The density, bulk modulus and elastic constant C13 of 11 crystals of space group P-3m1 that contain oxygen are given in the table below. None of these values is measured: each was calculated with PET-OMat-S in UPET.

```
crystal      density (g/cm³)  bulk modulus (GPa)  C13 (GPa)
CsMo2BiO8                3.9                  21      11.19
Zr4In2BO                 6.8                  92      76.49
Ba3Mn4PbO12              6.5                 109      45.24
Mg4CdSnO6                5.2                 130      75.68
Gd2O3                    8.3                 137      94.40
Y2O3                     5.5                 141      98.13
Mg4ZnCdO6                4.9                 144      75.34
LaLuAl2O6                6.1                 163     138.84
ScAl2BiO6                5.7                 173     143.42
MgNi2O3                  5.5                 173     106.19
ScAl2FeO6                4.0                 193     127.04
```

In this table there is no clear relationship between the density and the elastic constant C13.